**Point defects in crystals that contain bismuth compared by outward shift of the neighbours, maximum shift of a host atom, gap between filled and empty levels and defect formation energy**

Calculated values of outward shift of the neighbours, maximum shift of a host atom, gap between filled and empty levels and defect formation energy for 7 point defects in crystals that contain bismuth are collected in the table. The calculations used LDA in CP2K.

| crystal | crystal structure | defect | mean outward shift of neighbours (Å) | max. shift of a host atom (Å) | gap between filled and empty levels (eV) | defect formation energy (eV) |
|---|---|---|---|---|---|---|
| Bi2Sb2Te5Se | Pm | Te-on-Sb antisite (next to 1 Se and 5 Te), cell of 30 atoms | 0.0 | 0.1 | 0.0 | 0.83 |
| BiSCl | Pnma | Cl vacancy, cell of 23 atoms | 0.0 | 0.1 | 0.0 | 2.75 |
| BiSbSe3 | – | Sb vacancy, sheet, cell of 34 atoms | 0.0 | 0.2 | 0.0 | 2.50 |
| Bi3TeSe2 | P3m1 | Se vacancy (site 3 of 4), cell of 35 atoms | -0.1 | 0.2 | 0.1 | 2.06 |
| GeBiSbTe4 | R3m | Sb-on-Bi antisite, cell of 28 atoms | 0.0 | 0.1 | 0.2 | 0.17 |
| BiSb3Te6 | R3m | Te vacancy (site 6 of 6), cell of 29 atoms | -0.1 | 0.4 | 0.3 | 1.83 |
| BiSb3Se6 | – | Bi-on-Sb antisite (site 1 of 3), sheet, cell of 20 atoms | 0.1 | 0.1 | 0.6 | -0.23 |

A tendency is clear: where the gap between filled and empty levels is larger, the defect formation energy is mostly lower. Compare the Se vacancy in Bi3TeSe2 with the Te-on-Sb antisite in Bi2Sb2Te5Se: the Se vacancy in Bi3TeSe2 has the larger gap between filled and empty levels, 0.1 eV against 0.0 eV, and still its defect formation energy (2.06 eV) is higher than that of the Te-on-Sb antisite in Bi2Sb2Te5Se (0.83 eV).